## Band gap and volume per atom across a set of crystals that contain aluminium

For 13 crystals that contain aluminium, the table gives the band gap and volume per atom obtained from SCAN calculations in VASP 6.6.1.

\begin{tabular}{lrr}
\hline
crystal & band gap (eV) & volume per atom (Å³) \\
\hline
BaTiAl2O6 (P4/mmm) & 0.57 & 10.2 \\
ZrAl2PbO6 (R32) & 2.46 & 10.3 \\
ScAl2InN4 (P4/mmm) & 0.82 & 10.4 \\
Al3CoNiRu (P3m1) & 0.00 & 11.9 \\
Al3Ni2 (P-3m1) & 0.00 & 13.3 \\
TiAlCoPt (P4mm) & 0.00 & 13.4 \\
AlIn5N6 (P31m) & 0.58 & 14.5 \\
TiAlRu (Amm2) & 0.00 & 15.1 \\
AlGaAsN (P3m1) & 0.00 & 16.5 \\
AlGaIn2P4 (Pm) & 1.49 & 22.7 \\
AlIn2P3 (I-4m2) & 1.75 & 23.7 \\
AlGaIn2As2P2 (Pm) & 0.66 & 24.0 \\
AlGa2SbAs2 (P3m1) & 0.00 & 24.9 \\
\hline
\end{tabular}

For these crystals, knowing the volume per atom says little about the band gap. The volume per atom ranges from 10.2 Å³ for BaTiAl2O6 to 24.9 Å³ for AlGa2SbAs2.

These results do not show whether each crystal can be made. Some are known only on paper.